Table of lattice parameter a and bulk modulus for crystals with the cubic perovskite structure

These are calculated values, not measured ones: lattice parameter a and bulk modulus for 6 crystals with the cubic perovskite structure, computed with vdW-DF-cx using VASP.

| crystal | a (Å) | bulk modulus (GPa) |
|---|---|---|
| TiGeO3 | 3.850 | 194 |
| GeSnO3 | 4.018 | 166 |
| LaNbO3 | 4.059 | 199 |
| HfGeO3 | 4.064 | 180 |
| ZrGeO3 | 4.101 | 168 |
| BaNbO3 | 4.107 | 183 |

For this set, knowing the lattice parameter a tells you little about the bulk modulus. Of all entries, BaNbO3 has the largest lattice parameter a (4.107 Å), while the lattice parameter a of TiGeO3 is smallest (3.850 Å).